# Table of formation energy, minimum optical phonon frequency and density for crystals that contain tellurium

Listed below are 7 crystals that contain tellurium with their formation energy, minimum optical phonon frequency and density. All values were computed with PET-MAD-S 1.6 using UPET.

| crystal | structure | formation energy (eV/atom) | min. optical phonon at Γ (cm⁻¹) | density (g/cm³) |
|---|---|---|---|---|
| Zn8Te3Se3S2 | Pm | -0.758 | 39.6 | 5.21 |
| Zn3CdTe2Se2 | P3m1 | -0.656 | 29.1 | 5.52 |
| Mg2Hg4Te3S3 | P3m1 | -0.605 | 14.9 | 6.25 |
| MgHg2TeSe2 | Immm | -0.455 | 24.8 | 7.98 |
| HgZnTe2 | P-4m2 | -0.396 | 36.2 | 6.80 |
| TaTe4 | P4/mcc | -0.292 | 60.0 | 7.58 |
| PdPtTe4 | P2_1/c | -0.270 | 41.6 | 8.99 |

PdPtTe4 has the highest formation energy in the table, -0.270 eV/atom. The lowest is that of Zn8Te3Se3S2, -0.758 eV/atom. The table shows a broad positive relation between density and formation energy: a higher density usually accompanies a higher formation energy.

Counter to this, MgHg2TeSe2 combines a higher density than HgZnTe2 (7.98 g/cm³ against 6.80 g/cm³) with a lower formation energy (-0.455 eV/atom against -0.396 eV/atom). The 3 crystals that contain selenium have a mean formation energy of -0.623 eV/atom, the remaining ones -0.391 eV/atom. Calculations of this kind do not show whether all of these crystals can be made. Some of them exist only on paper.